# Crystals that contain tin and their volume per atom and formation energy

Here we collect the volume per atom and formation energy of 8 crystals that contain tin. The values come from calculations with PBEsol, run in VASP 6.6.1. The column for mean atomic mass does not come from the calculations. It is taken from the formula.

```
crystal               volume per atom (Å³)  mean atomic mass (u)  formation energy (eV/atom)
Si3Ge2SnPb2C4 (P1)                   17.10                    68                        0.63
Si5Ge6Sn (P3m1)                      22.31                    58                        0.06
NiCu2Sn (Pmmn)                       13.26                    76                       −0.09
MgSnSbP (I2_12_12_1)                 29.07                    74                       −0.16
Sn2TeS (Cm)                          27.11                    99                       −0.36
Ti4GaSn (P-6m2)                      16.67                    63                       −0.41
CdSnS3 (R32)                         21.99                    65                       −0.43
ZnSn2O3 (P-3m1)                      13.57                    58                       −0.98
```

Of all crystals here, MgSnSbP has the largest volume per atom, with 29.07 Å³. At the other end is NiCu2Sn, with 13.26 Å³. There is no clear trend between the mean atomic mass and the volume per atom among these crystals.